## Calculated maximum gap near the Fermi level, defect formation energy and maximum shift of a host atom for point defects in crystals that contain tin

Each of the 11 point defects in crystals that contain tin in the table was calculated with PBE in VASP, and the columns give the maximum gap near the Fermi level, defect formation energy and maximum shift of a host atom that came out.

```
crystal,crystal structure,defect,max. gap near the Fermi level (eV),defect formation energy (eV),max. shift of a host atom (Å)
Si7Sn,P-4m2,"Sn-on-Si antisite (site 1 of 4), cell of 32 atoms",0.22,-0.138,0.19
Ge3Sn3N8,P-6,"H interstitial, cell of 29 atoms",0.44,2.296,0.02
Si3GeSn2N8,Pm,"H interstitial, cell of 29 atoms",0.53,0.438,0.49
Sn4Se3S5,R3m,"Se-on-S antisite (site 3 of 3), cell of 24 atoms",0.62,0.048,0.01
Cd2Sn3O8,C2/m,"Sn-on-Cd antisite, cell of 26 atoms",0.75,0.258,0.13
SiSnC2,P-4m2,"Si vacancy, cell of 31 atoms",0.84,7.341,0.36
SnO2,I-42d,"Sn vacancy, cell of 23 atoms",0.99,6.503,0.71
Sr2SnS4,Ama2,"S-on-Sn antisite, cell of 28 atoms",1.32,3.078,0.54
MgCdSn2O6,R3,"O interstitial, cell of 41 atoms",1.33,1.756,0.78
HfGe2SnO8,I-4,"O vacancy (2-fold site), cell of 23 atoms",1.60,3.650,0.33
Mg4SiSnO8,F-43m,"O interstitial, cell of 29 atoms",2.54,1.587,0.72
```

The maximum shift of a host atom and the maximum gap near the Fermi level broadly move together here. Where the maximum shift of a host atom is larger, the maximum gap near the Fermi level is mostly larger too. An example that breaks the trend is the Sn-on-Si antisite in Si7Sn, which has a larger maximum shift of a host atom than the Se-on-S antisite in Sn4Se3S5 (0.19 Å and 0.01 Å) but a maximum gap near the Fermi level that is smaller (0.22 eV and 0.62 eV). Sorted from the largest maximum gap near the Fermi level to the smallest maximum gap near the Fermi level, the list starts with the O interstitial in Mg4SiSnO8 at 2.54 eV and ends with the Sn-on-Si antisite in Si7Sn at 0.22 eV. For the 5 crystals that contain oxygen, the maximum gap near the Fermi level averages 1.44 eV, compared with 0.66 eV for all the others. The maximum shift of a host atom of the Sn vacancy in SnO2 (0.71 Å) is very close to that of the O interstitial in Mg4SiSnO8 (0.72 Å), while the maximum gap near the Fermi level is clearly different: 0.99 eV for the Sn vacancy in SnO2 and 2.54 eV for the O interstitial in Mg4SiSnO8. The defects are neutral, and their energies refer to atoms exchanged with the pure elements.